The table lists ionisation energy, band gap and electron affinity for 12 films with (11-20) faces, calculated with HSEsol in VASP. All crystal structures had been relaxed with PBE before these calculations.

```
crystal           crystal structure             film  ionisation energy (eV)  band gap (eV)  electron affinity (eV)
SnPbTeS(11-20)                  R3m           11.0 Å                   4.835          0.854                   3.981
Si2Ge(11-20)                   P3m1  7.9 Å, H-capped                   5.122          1.835                   3.287
Sc2AlInN4(11-20)               P3m1            6.9 Å                   5.189          2.550                   2.638
InSb(11-20)                wurtzite            7.0 Å                   5.352          1.226                   4.127
AlGaSbAs(11-20)                P3m1            8.5 Å                   5.519          1.733                   3.786
InN(11-20)                 wurtzite            9.0 Å                   6.019          1.086                   4.933
Al3As2P(11-20)                 P3m1            4.0 Å                   6.286          2.757                   3.529
Cd2TeSe(11-20)                 P3m1            4.5 Å                   6.329          2.944                   3.385
HgCdSe2(11-20)                 P3m1            4.4 Å                   6.344          2.513                   3.831
Cd2SeS(11-20)                  P3m1            8.6 Å                   6.651          2.537                   4.114
CsNaF2(11-20)                  R-3m            3.8 Å                   7.208          6.308                   0.899
BaSnF6(11-20)                   R-3           11.4 Å                  10.992          7.193                   3.799
```

BaSnF6(11-20) shows the highest ionisation energy here (10.992 eV), while SnPbTeS(11-20) shows the lowest (4.835 eV). Broadly, a crystal with a larger band gap also has a higher ionisation energy. This does not hold for Si2Ge(11-20) and InN(11-20). Although Si2Ge(11-20) has the larger band gap (1.835 eV against 1.086 eV), its ionisation energy of 5.122 eV is lower than the 6.019 eV of InN(11-20).